Table of minimum direct gaps for crystals that contain niobium

For 14 crystals that contain niobium, we calculated the minimum direct gaps with r2SCAN in VASP, and the results are listed in the table. Before these calculations, the structures had been relaxed with PBEsol, which is not the method used for the values here. Do not confuse the mean atomic mass with the calculated values. It is taken from the formula.

```
crystal                   minimum direct gap (eV)  mean atomic mass (u)
KNbO3 (cubic perovskite)                    2.636                 36.00
TaNbAg2O6 (R3)                              2.039                 58.56
Cs2TaNbO6 (P4/mmm)                          1.687                 63.57
NbInO4 (P2/c)                               3.863                 45.29
NbTlPb2O6 (Amm2)                            2.192                 80.77
Na2NbBiO6 (R-3)                             1.828                 44.39
Na2NbPO6 (R32)                              2.885                 26.59
NbGaPb2O6 (Amm2)                            2.386                 67.30
Sr3NbGaO7 (I4mm)                            1.400                 44.79
NbCuSO2 (Cc)                                0.553                 44.10
TaNbAg2O6 (R-3)                             1.823                 58.56
Ta3NbO10 (Amm2)                             3.218                 56.84
Li2TaNbO6 (C2)                              4.299                 38.37
NbInPb2O6 (Amm2)                            3.366                 71.81
```

The largest minimum direct gap in the table belongs to Li2TaNbO6, at 4.299 eV, and the smallest to NbCuSO2, at 0.553 eV. If you look for a link between minimum direct gap and mean atomic mass in these data, you will not find a clear one. Consider NbGaPb2O6 2.386 eV, NbInPb2O6 3.366 eV, NbTlPb2O6 2.192 eV. One element moves down its group each time, yet the minimum direct gap does not change in one direction only.